For 14 crystals that contain tantalum, r2SCAN calculations in GPAW yield the mean nearest-neighbour distance, density and formation energy shown in the table. The mean atomic mass does not come from the calculations. It follows directly from the formula.

| crystal | structure | mean atomic mass (u) | mean nearest-neighbour distance (Å) | density (g/cm³) | formation energy (eV/atom) |
|---|---|---|---|---|---|
| TaAlO4 | Cmmm | 45.32 | 1.94 | 7.263 | -3.1339 |
| TaNbO4 | Cmmm | 56.31 | 2.01 | 7.971 | -2.7893 |
| TaMoN2 | P-3m1 | 76.23 | 2.19 | 12.198 | -0.7582 |
| TaMoC2 | P4/mmm | 75.23 | 2.21 | 11.612 | -0.3110 |
| TaNi3 | Pmmn | 89.26 | 2.51 | 12.309 | -0.3302 |
| TaNbP2 | Pmmn | 83.95 | 2.51 | 8.597 | -0.6459 |
| TaAlRhRu | P4mm | 102.98 | 2.62 | 11.679 | -0.7175 |
| TaW3 | Ama2 | 183.12 | 2.62 | 18.255 | 0.0511 |
| Ta3Nb3Al2 | Pmm2 | 109.44 | 2.63 | 10.422 | -0.1929 |
| TaCu | CsCl type | 122.25 | 2.69 | 13.577 | 0.1895 |
| Ti2TaNbRu4 | P4/mmm | 96.73 | 2.70 | 10.603 | -0.5685 |
| Ti3TaW4 | Cmmm | 132.49 | 2.73 | 13.399 | 0.0164 |
| TaNbMo6 | P4/mmm | 106.19 | 2.76 | 10.897 | -0.1075 |
| Ta5Nb | R-3m | 166.28 | 2.83 | 14.841 | 0.1053 |

In general, where the mean atomic mass is higher, the density is higher too. Ta3Nb3Al2 and TaMoN2 go the other way. Ta3Nb3Al2 has the higher mean atomic mass, 109.44 u against 76.23 u, and still its density is lower, 10.422 g/cm³ against 12.198 g/cm³. Although Ta3Nb3Al2 has heavier atoms than TaMoN2, it has the lower density. The volume per atom explains this fully: 17.44 Å³ for Ta3Nb3Al2 against 10.38 Å³ for TaMoN2. Density equals mean atomic mass over volume per atom, so the larger volume outweighs the heavier atoms. We see a further exception in TaNbMo6 versus TaNi3. The mean atomic mass of TaNbMo6 is higher (106.19 u against 89.26 u for TaNi3), and still the density of TaNbMo6 is lower, at 10.897 g/cm³ against 12.309 g/cm³. With a volume per atom of 16.18 Å³ against 12.04 Å³, the atoms of TaNbMo6 take up more room than those of TaNi3. This makes TaNbMo6 less dense despite its heavier atoms, since density is mean atomic mass over volume per atom. TaW3 has the highest density in the table, at 18.255 g/cm³, and TaAlO4 the lowest, at 7.263 g/cm³.